Crystals of 5 elements: density, formation energy and volume per atom

What follows is a table of density, formation energy and volume per atom for 9 crystals of 5 elements, computed with PBEsol in Quantum ESPRESSO.

```
crystal               density (g/cm³)  formation energy (eV/atom)  volume per atom (Å³)
Ba2CaTi4PbO12 (I4mm)            6.123                     -3.0099                12.277
CaLiHfNbO6 (F-43m)              5.365                     -2.9159                12.826
CdAg2SnTe3S (Cc)                5.935                     -0.1792                30.136
KSrCO3F (P-6m2)                 3.091                     -2.4918                15.791
Sc2Zn2AlInO8 (Cm)               4.912                     -2.4120                11.843
BaSrZrHfO6 (F-43m)              6.890                     -3.4084                14.236
YAlGaBiO6 (R3)                  7.410                     -2.4581                10.994
Ag2HgSnTe3S (Cc)                6.492                     -0.1084                30.371
CuAgHgGeS4 (Ama2)               5.617                     -0.1958                21.172
```

YAlGaBiO6 has the highest density in the table, at 7.410 g/cm³. The lowest density belongs to KSrCO3F, at 3.091 g/cm³. I could not find any clear connection between the volume per atom and the density in these crystals. The density follows directly from two numbers: the mean atomic mass and the volume per atom. Divide the first by the second, using u and Å³, and multiply by 1.6605 for g/cm³.